### Results for crystals of space group Aem2 that contain selenium: lattice parameter b, lattice parameter c and formation energy

Using VASP with PBEsol, we calculated the lattice parameter b, lattice parameter c and formation energy of 14 crystals of space group Aem2 that contain selenium. The table summarizes the values.

| crystal | b (Å) | c (Å) | formation energy (eV/atom) |
|---|---|---|---|
| CaZnSnSe4 | 8.3887 | 9.063 | -0.80 |
| CuAg2AsSe4 | 8.8168 | 10.458 | -0.01 |
| Ga2CdSe4 | 7.9475 | 10.975 | -0.57 |
| CuAgHgGeSe4 | 8.3805 | 11.348 | -0.17 |
| ZrZnCu2Se4 | 8.0195 | 11.396 | -0.53 |
| Ga2CuAgSe4 | 8.0030 | 11.454 | -0.39 |
| CdCu2SnSe4 | 8.2150 | 11.476 | -0.28 |
| GaInHgSe4 | 7.9887 | 11.512 | -0.44 |
| AlInAg2Se4 | 8.4566 | 11.569 | -0.44 |
| MgSnSeC | 7.5299 | 11.590 | 0.15 |
| CdAg2SnSe2S2 | 8.4054 | 11.725 | -0.24 |
| CuAgHgSnSe4 | 8.2678 | 12.088 | -0.18 |
| Mg4Te2SeS | 8.6601 | 12.109 | -1.05 |
| CdAg2SnTe2Se2 | 8.9790 | 12.161 | -0.16 |

There is no clear connection between the lattice parameter b and the lattice parameter c of these crystals. Although CaZnSnSe4 and CuAgHgGeSe4 share almost the same lattice parameter b (8.3887 Å against 8.3805 Å), the lattice parameter c of CaZnSnSe4 is 9.063 Å and that of CuAgHgGeSe4 is 11.348 Å.